Each row of the table is one of 11 point defects in crystals that contain aluminium, and the columns give the distance to the site's neighbours and change in volume per atom. All values come from calculations with SevenNet-0, run in SevenNet 0.13.0.

```
crystal     crystal structure                      defect  mean distance to neighbours (Å)  change in volume (%)
Al2O3                    R-3c  Er-doped, cell of 40 atoms                             2.17                   3.6
YAl3B4O12                 R32  Ge-doped, cell of 40 atoms                             1.73                   2.5
AlInO3                   Imma                     16.7% N                             2.10                   2.4
AlGa2N3                    Cm                     16.7% C                             1.99                   2.2
Mg2NbAlO6                  R3                    12.5% Au                             2.46                   1.9
Al3In5AsP7                 Cm                      10% Pb                             2.70                   1.5
Al4CoRhRu2             P4/mmm                      25% Mo                             2.67                   1.3
ScAl5N6                    R3   C-doped, cell of 24 atoms                             1.99                   1.0
Al5InN6                  P3m1                     4.17% C                             1.95                   0.7
AlInCu2O4                C2/m                    12.5% Pd                             1.98                   0.6
Li3Al2Pd3                Pmm2  Fe-doped, cell of 32 atoms                             2.69                  -0.7
```

- In this table, the change in volume per atom and the distance to the site's neighbours show no clear relation to each other.
- Among the crystals, 5 contain oxygen. Their mean change in volume per atom is 2.2 %, compared with 1.0 % for the others.
- Of all crystals in the table, Er-doped Al2O3 has the largest change in volume per atom (3.6 %) and Fe-doped Li3Al2Pd3 the smallest (-0.7 %).